Computed values of layer spacing, minimum direct gap and mean nearest-neighbour distance for sheets that contain gallium

GPAW calculations at the PBE+D3(BJ) level were carried out for 12 sheets that contain gallium, and the resulting layer spacing, minimum direct gap and mean nearest-neighbour distance are tabulated below.

```
crystal                         form  layer spacing (Å)  minimum direct gap (eV)  mean nearest-neighbour distance (Å)
Ga5InTe6                    2 layers             7.4482                    1.234                                2.592
GaS              parallel, S over Ga             7.7281                    2.156                                2.356
Ga2SeS           parallel, S over Ga             7.8245                    1.722                                2.419
Ga4TeSe2S                   2 layers             7.8509                    1.405                                2.461
GaInS2     parallel, S over a hollow             7.9034                    1.532                                2.447
Ga5InSe6                    2 layers             8.0261                    1.418                                2.487
Ga6TeSe5                    2 layers             8.0459                    1.386                                2.482
Ga3InSe4                    2 layers             8.0753                    1.344                                2.497
Ga4Te2SeS                   3 layers             8.1312                    0.933                                2.481
GaIn3Te4                    3 layers             8.5755                    0.694                                2.732
GaInTe2      turned 180°, Te over Ga             8.5815                    0.977                                2.691
Ga2TeSe         parallel, Se over Te             8.8360                    0.915                                2.518
```

Crystals with a larger minimum direct gap tend to have a smaller layer spacing. Against this trend, the layer spacing of GaInS2 (7.9034 Å) is larger than that of Ga5InTe6 (7.4482 Å), even though the minimum direct gap of GaInS2 (1.532 eV) is larger than that of Ga5InTe6 (1.234 eV). Among the crystals listed, Ga2TeSe has the largest layer spacing, at 8.8360 Å, and Ga5InTe6 the smallest, at 7.4482 Å.